This table holds calculated volume per atom, density and band gap for 6 crystals of space group Cmcm that contain lead. The method was PBE, run in the unnamed plane-wave code. Bear in mind that the mean atomic mass is not a computed value. The formula fixes it.

```
crystal   mean atomic mass (u)  volume per atom (Å³)  density (g/cm³)  band gap (eV)
PbS                     119.63                  27.5              7.2           1.29
PbSe                    143.09                  30.2              7.9           1.12
Pb3Te2Se                159.30                  33.8              7.8           1.06
SnPb2Se3                128.34                  29.5              7.2           1.03
PbTe                    167.40                  35.9              7.8           0.90
Pb                      207.20                  32.0             10.8           0.00
```

On the whole, a crystal with a higher density also has a higher mean atomic mass. This is a tendency, not a law. Compare PbSe and PbTe. PbSe has the higher density, 7.9 g/cm³ against 7.8 g/cm³. But its mean atomic mass, 143.09 u, is lower than the 167.40 u of PbTe. Going down a group gives no steady trend here: PbS 7.2 g/cm³, PbSe 7.9 g/cm³, PbTe 7.8 g/cm³. The density does not rise or fall all the way.